For 10 films with (001) faces, we calculated the mean nearest-neighbour distance and surface energy with MACE-MPA-0, using MACE. The results are collected in the table.

```
crystal,crystal structure,film,mean nearest-neighbour distance (Å),surface energy (J/m²)
AlGaO3(001),C2/m,22.4 Å,1.8455,1.87
ZrTi4N5(001),Immm,15.1 Å,2.0844,2.40
Sr2MnO4(001),I4/mmm,12.5 Å,2.1239,0.48
NiSbS(001),P2_13,11.7 Å,2.3965,0.52
CoCu3(001),C2/c,7.0 Å,2.4318,1.59
PdAs2(001),Pa-3,6.0 Å,2.4593,0.64
BaNi2As2(001),C2/m,7.9 Å,2.5035,0.57
TaNb2Al9(001),Immm,5.7 Å,2.6893,2.00
TaMo2(001),Cmcm,9.0 Å,2.6994,2.86
AgCl(001),rock salt,11.1 Å,2.7853,0.14
```

Of all crystals in the table, TaMo2(001) has the highest surface energy (2.86 J/m²), and AgCl(001) has the lowest surface energy (0.14 J/m²). In this table, the mean nearest-neighbour distance and the surface energy show no clear relation.